## Films that contain nitrogen: band gap and electron affinity

The table lists band gap and electron affinity for 7 films that contain nitrogen. All values were calculated at the r2SCAN+D3(BJ) level with GPAW. Before the property calculations, each structure was relaxed with PBE.

| crystal | crystal structure | film | band gap (eV) | electron affinity (eV) |
|---|---|---|---|---|
| GaN(001) | rock salt | 12.8 Å | 0.45 | 4.5 |
| SiGeN2O(100) | P2_1 | 9.7 Å | 3.32 | 3.7 |
| InN(11-20) | wurtzite | 9.0 Å | 0.56 | 4.9 |
| GaAlN2(11-20) | P3m1 | 7.9 Å | 2.52 | 3.4 |
| Al5In2N7(0001) | – | 15 Å, In at the surface | 0.41 | 2.2 |
| Al2GaP2N(100) | I-4m2 | 7.3 Å | 1.26 | 3.9 |
| AlN(110) | zinc blende | 7.8 Å | 2.81 | 2.9 |

Of all entries, InN(11-20) has the largest electron affinity, at 4.9 eV, and Al5In2N7(0001) the smallest, at 2.2 eV. No clear dependence of electron affinity on band gap is apparent in these data.